# Crystals that contain carbon: longitudinal speed of sound and bulk modulus

Below are the longitudinal speed of sound and bulk modulus of 9 crystals that contain carbon. All values were calculated with PET-OMAD-S using UPET 0.3.1.

| crystal | longitudinal speed of sound (km/s) | bulk modulus (GPa) |
|---|---|---|
| KC (Immm) | 4.1 | 19 |
| ZrSi5Ge5C (Cm) | 5.5 | 86 |
| Si3Ge2PbC2 (Cmm2) | 5.2 | 90 |
| TiTaSi2C4 (P3m1) | 7.2 | 190 |
| Si4SnC5 (R3m) | 9.5 | 191 |
| Ta5NbC3N3 (Amm2) | 6.2 | 280 |
| NbVC2 (Imma) | 8.4 | 285 |
| HfTa3C4 (I4/mmm) | 5.9 | 290 |
| Si5CN8 (F-43m) | 11.7 | 313 |

On the whole, the bulk modulus follows the longitudinal speed of sound upward, although some crystals may not fit the trend. A case that breaks the pattern is Si4SnC5 next to HfTa3C4. Its longitudinal speed of sound is higher, 9.5 km/s compared with 5.9 km/s, and still its bulk modulus is lower, 191 GPa compared with 290 GPa. At the top end of the bulk modulus column is Si5CN8 (313 GPa), and at the bottom end is KC (19 GPa).